Below are 14 films with (010) faces. The ionisation energy, band gap and electron affinity shown for them are HSE06 results from VASP 6.6.1.

```
crystal,crystal structure,film,ionisation energy (eV),band gap (eV),electron affinity (eV)
Sr2MgSb2(010),Cmc2_1,8.8 Å,3.4,1.343,2.02
KTlO(010),C2/m,5.4 Å,3.6,1.523,2.05
Sr2ZnBiP(010),P2_1/m,6.7 Å,4.1,1.176,2.89
Li2O(010),Pnma,9.3 Å,4.7,3.755,0.94
Pb2TeSe(010),C2/m,17.8 Å,5.0,1.261,3.75
Al2BAs3(010),Imm2,17.1 Å,5.0,1.210,3.84
AlGa2As2P(010),Imm2,11.9 Å,5.6,1.621,4.01
Sc2TeS2(010),Immm,12.6 Å,5.8,1.928,3.89
InAlN2(010),Pna2_1,16.6 Å,6.2,2.551,3.68
SrN6(010),Fddd,11.5 Å,6.4,4.824,1.58
Li3AlGa2O6(010),Cm,9.2 Å,7.1,3.566,3.49
ThZrTiO6(010),Cm,7.8 Å,7.1,5.052,2.10
GaHO2(010),Pnma,7.4 Å,7.7,4.371,3.36
Ga2O3(010),Pbcn,10.0 Å,7.7,2.711,5.03
```

Put the ionisation energy next to the band gap. Where the ionisation energy is higher, the band gap is mostly larger as well. Sc2TeS2(010) and Li2O(010) break the pattern. The ionisation energy of Sc2TeS2(010) is higher: 5.8 eV against 4.7 eV. But its band gap is smaller: 1.928 eV against 3.755 eV. One more exception involves Ga2O3(010) and SrN6(010). On ionisation energy, Ga2O3(010) is ahead with the higher value: 7.7 eV against 6.4 eV. On band gap, though, Ga2O3(010) comes out smaller: 2.711 eV against 4.824 eV.